## Crystals of space group C222 compared by volume per atom, formation energy and density

Values: volume per atom, formation energy and density of 11 crystals of space group C222, obtained from PBE calculations run in GPAW 26.7.0. The column of mean atomic mass is taken from the formula alone.

| crystal | volume per atom (Å³) | formation energy (eV/atom) | density (g/cm³) | mean atomic mass (u) |
|---|---|---|---|---|
| Sn2Se6C | 34.90 | 0.239 | 3.82 | 80 |
| In2SbP | 24.64 | 0.095 | 6.44 | 96 |
| Ta2WGe6 | 16.09 | −0.106 | 11.25 | 109 |
| Ta2NbGe6 | 16.40 | −0.276 | 10.02 | 99 |
| TaNb2Ge6 | 16.39 | −0.320 | 9.03 | 89 |
| Ga3InGe2S8 | 19.92 | −0.330 | 4.32 | 52 |
| Zr2CrSi6 | 15.16 | −0.397 | 4.90 | 45 |
| Hf2TiWSi8 | 15.06 | −0.437 | 7.47 | 68 |
| TiTa2NbSi8 | 14.62 | −0.500 | 6.88 | 61 |
| Ti2TaVSi8 | 13.99 | −0.505 | 5.46 | 46 |
| Ti2Si3Ge | 14.69 | −0.506 | 4.76 | 42 |

In most pairs of crystals, the one with the larger volume per atom also has the higher formation energy. Compare Ga3InGe2S8 and Ta2WGe6: the volume per atom is 19.92 Å³ against 16.09 Å³, so larger for Ga3InGe2S8, but the formation energy of Ga3InGe2S8, −0.330 eV/atom, is lower than the −0.106 eV/atom of Ta2WGe6. Mean volume per atom: 14.70 Å³ for the 5 crystals that contain silicon, 21.39 Å³ for the rest. The largest volume per atom belongs to Sn2Se6C (34.90 Å³), the smallest to Ti2TaVSi8 (13.99 Å³).